### Volume per atom, band gap on the k-point mesh and formation energy calculated for crystals of space group Pm

For 9 crystals of space group Pm, the volume per atom, band gap on the k-point mesh and formation energy were computed at the PBE+U level with VASP. The results are collected in the table. Gaps under 0.1 eV are given as zero. Unlike the other values, the mean atomic mass follows from the chemical formula.

```
crystal      volume per atom (Å³)  mean atomic mass (u)  gap on the k-point mesh (eV)  formation energy (eV/atom)
Ca3HoMn4O12                  11.0                  34.8                          0.00                      −2.664
Ta3NbV4O20                   17.1                  41.4                          2.12                      −2.853
V3FeAg2O10                   14.0                  36.5                          0.26                      −1.800
Li2NiAgO3                    11.0                  32.6                          0.00                      −1.230
Li5Mn3P4O16                  10.8                  20.7                          0.00                      −2.626
Ta3V4ReO20                   16.9                  44.7                          0.00                      −2.702
NaLiCr3O7                    11.8                  24.8                          0.00                      −1.995
La3NdCr4O12                  12.2                  48.0                          3.06                      −3.184
Ca3TbMn4O12                  11.0                  34.5                          0.00                      −2.662
```

The highest formation energy in the table is found for Li2NiAgO3 (−1.230 eV/atom), the lowest for La3NdCr4O12 (−3.184 eV/atom). Crystals with a higher formation energy tend to have a lower mean atomic mass. This tendency is not followed by V3FeAg2O10 and Li5Mn3P4O16. Although V3FeAg2O10 has the higher formation energy (−1.800 eV/atom against −2.626 eV/atom), its mean atomic mass is higher (36.5 u against 20.7 u).

Calculations of this kind do not show whether all of these crystals can be made. Some of them exist only on paper.